The maximum shift of a host atom and defect formation energy of point defects in crystals that contain carbon

Here are 14 point defects in crystals that contain carbon, each with its maximum shift of a host atom and defect formation energy as calculated using MACE-MPA-0+D3(BJ) in MACE.

| crystal | crystal structure | defect | max. shift of a host atom (Å) | defect formation energy (eV) |
|---|---|---|---|---|
| ZnCO3 | R-3c | C interstitial, cell of 41 atoms | 0.82 | 4.4 |
| Si4SnC5 | R3m | C interstitial, cell of 31 atoms | 0.75 | 3.3 |
| Al2TeC | R3m | C vacancy, cell of 27 atoms | 0.59 | 0.6 |
| Si3CO8 | C2 | O vacancy (site 2 of 4), cell of 23 atoms | 0.59 | 5.2 |
| Si2CO6 | C2 | O vacancy (site 3 of 3), cell of 35 atoms | 0.50 | 5.3 |
| Na2CO3 | C2/m | O vacancy (site 1 of 2), cell of 35 atoms | 0.48 | 5.0 |
| AlAuC2N4 | C2/m | Al interstitial, cell of 25 atoms | 0.34 | 0.3 |
| K2CaC2O6 | R-3m | K vacancy, cell of 32 atoms | 0.34 | 3.5 |
| Si5SnC6 | P3m1 | C-on-Si antisite (site 4 of 5), cell of 48 atoms | 0.30 | 4.1 |
| Ga2CS | R3m | Ga vacancy (4-fold site), cell of 27 atoms | 0.30 | 1.5 |
| Si2SnC3 | P3m1 | C-on-Si antisite (site 2 of 2), cell of 24 atoms | 0.21 | 4.7 |
| Si2CN4 | Aea2 | N vacancy (3-fold site), cell of 27 atoms | 0.19 | 4.7 |
| GeSiC2 | R3m | Ge vacancy, cell of 27 atoms | 0.16 | 3.2 |
| SiC | P6_3mc | Si interstitial, +1.2% biaxial strain in the (0001) plane, cell of 33 atoms | 0.15 | 6.4 |

For defect formation energy, the Si interstitial in SiC sits at the upper end of the table with 6.4 eV and the Al interstitial in AlAuC2N4 at the lower end with 0.3 eV. As far as this table goes, the defect formation energy and the maximum shift of a host atom seem to be unrelated. Among the 8 crystals that contain silicon, the mean defect formation energy comes to 4.6 eV, whereas the other crystals average 2.6 eV. All defects considered are neutral. Their energies are given for atoms swapped with the pure elements.